Table of density and mean nearest-neighbour distance, calculated with PW91 in SIESTA, covering 10 crystals that contain silver.

```
crystal           density (g/cm³)  mean nearest-neighbour distance (Å)
CuAg2Sn (Pmm2)               9.17                               2.8699
InAgPt3O8 (R3m)              8.98                               2.0774
Cu2AgSn (P3m1)               8.90                               2.7046
InAg (P4/mmm)                8.64                               3.0889
TiAg (CsCl type)             7.33                               2.8407
InAgO (Cmme)                 6.99                               2.2080
LiAg5F6 (P-3m1)              6.53                               2.4021
VInAg2O5 (P4mm)              6.17                               2.0789
Li3LaAg4 (Im-3m)             6.00                               2.9843
CrAgS2 (R3m)                 4.99                               2.4211
```

The density does not follow the mean nearest-neighbour distance in any obvious way across these crystals. Although CuAg2Sn and TiAg are close in mean nearest-neighbour distance, at 2.8699 Å and 2.8407 Å, their densities of 9.17 g/cm³ and 7.33 g/cm³ are well apart.